Calculations with rVV10, performed in VASP, provide the minimum direct gap and ionisation energy of 6 films that contain oxygen, which are shown in the table. All structures had first been relaxed using r2SCAN, and these calculations start from the relaxed geometries.

| crystal | crystal structure | film | minimum direct gap (eV) | ionisation energy (eV) |
|---|---|---|---|---|
| LiInO2(110) | I4_1/amd | 7.7 Å | 1.42 | 5.377 |
| ThGeO4(110) | I4_1/amd | 12.8 Å | 3.37 | 7.165 |
| In2O3(0001) | R-3c | 4.9 Å | 1.05 | 5.687 |
| HfTiO4(010) | P2_12_12 | 5.1 Å | 2.84 | 6.826 |
| Ba2SnPbO6(100) | I4/m | 5.9 Å | 1.14 | 5.343 |
| SrSO3(010) | P2_1/m | 10.5 Å | 4.06 | 5.936 |

The ionisation energy ranges from 5.343 eV for Ba2SnPbO6(100) to 7.165 eV for ThGeO4(110). As a rule, though not without exceptions, the crystals whose minimum direct gap is larger are also those whose ionisation energy is higher. A case that does not fit is that of LiInO2(110) and In2O3(0001). The minimum direct gap is 1.42 eV for LiInO2(110) and 1.05 eV for In2O3(0001), and the ionisation energy is 5.377 eV and 5.687 eV, so the crystal with the larger minimum direct gap here has the lower ionisation energy.